The following table reports calculated values of the elastic constant C33, mean nearest-neighbour distance, density and elastic constant C44 for 13 crystals that contain carbon, obtained at the PET-OMat-S level in UPET 0.3.1.

| crystal | C33 (GPa) | mean nearest-neighbour distance (Å) | density (g/cm³) | C44 (GPa) |
|---|---|---|---|---|
| SrP2C (R-3m) | 40.23 | 2.021 | 2.143 | 0.4 |
| RbTi2PC (P4mm) | 63.99 | 2.376 | 3.142 | 4.6 |
| Si2Ge3Sn2C (R3m) | 138.86 | 2.391 | 4.811 | 32.1 |
| TaAl5Si2C4 (P-3m1) | 234.65 | 2.185 | 4.758 | 24.5 |
| Nb2SnC (P6_3/mmc) | 245.70 | 2.410 | 8.170 | 95.5 |
| Ti3V5C4 (P3m1) | 277.48 | 2.180 | 5.320 | 10.3 |
| TaAlSiC (R3m) | 289.52 | 2.258 | 7.680 | 72.4 |
| ScZn3C2 (P6/mmm) | 290.05 | 2.337 | 5.869 | 36.1 |
| Ti2Si3C5 (P3m1) | 341.83 | 1.932 | 3.440 | 58.6 |
| Hf3Ti3Al6C10 (P-3m1) | 344.94 | 2.097 | 6.365 | 154.3 |
| Zr2Nb3C2N3 (R3m) | 402.50 | 2.244 | 7.486 | 165.9 |
| Hf3C2N (I4/mmm) | 522.74 | 2.294 | 12.961 | 163.8 |
| TaWCN (P4/mmm) | 662.64 | 2.185 | 15.107 | 89.1 |

SrP2C has the lowest elastic constant C44 in the table, 0.4 GPa, whereas that of Zr2Nb3C2N3, 165.9 GPa, is the highest. On the whole, the elastic constant C33 and the elastic constant C44 rise together: where the elastic constant C33 is higher, the elastic constant C44 is usually higher too. One pair that goes against it is ScZn3C2 and Nb2SnC. Although ScZn3C2 has the higher elastic constant C33, 290.05 GPa compared with 245.70 GPa, its elastic constant C44 of 36.1 GPa is lower than the 95.5 GPa of Nb2SnC. A mean elastic constant C44 of 139.6 GPa is found for the 3 crystals that contain nitrogen, whereas the others reach an average of 48.9 GPa.